# Calculated distance to the site's neighbours and change in volume per atom for point defects in crystals that contain germanium

We calculated distance to the site's neighbours and change in volume per atom for 14 point defects in crystals that contain germanium with PBEsol, running VASP 6.6.1. The values follow.

```
crystal,crystal structure,defect,mean distance to neighbours (Å),change in volume (%)
Si4Ge,R3m,25% Ga,2.42,0.21
Si5Ge,P2/m,"As-doped, cell of 24 atoms",2.45,-0.30
Si3Ge2Sn,P3m1,"O-doped, cell of 24 atoms",2.57,-0.25
SiGeSnN4,Pm,"B-doped, cell of 28 atoms",1.80,-0.08
Si2GeN4,Pm,"Ce-doped, cell of 28 atoms",2.12,5.90
Si3Ge3Sn4,Imm2,12.5% As,2.52,-1.26
Si3Ge4Sn,Amm2,"6.25% Sb, +2.4% biaxial strain in the (001) plane",2.67,0.65
HfGe5N8,I-4,"Sb-doped, cell of 28 atoms",2.13,2.71
CdGeAs2,Aem2,25% Sb,2.67,3.16
SiGe5Sn2,P3m1,12.5% Sb,2.66,0.55
Mg2SiGeN4,P2_1,"Al-doped, cell of 32 atoms",1.87,1.49
Si3Ge3N8,Cc,"Sb-doped, cell of 28 atoms",2.05,3.22
SiGe,P3m1,"S-doped, cell of 24 atoms",2.42,-0.90
SiGeSn,Cm,"In-doped, cell of 24 atoms",2.61,-0.43
```

Distance to the site's neighbours and change in volume per atom show no clear relation in this table. For Ce-doped Si2GeN4 and Sb-doped HfGe5N8 the distances to the site's neighbours are nearly equal, 2.12 Å and 2.13 Å, while the changes in volume per atom differ clearly, 5.90 % and 2.71 %. Split by whether they contain nitrogen, the crystals give mean distances to the site's neighbours of 1.99 Å for the 5 that do and 2.55 Å for the others.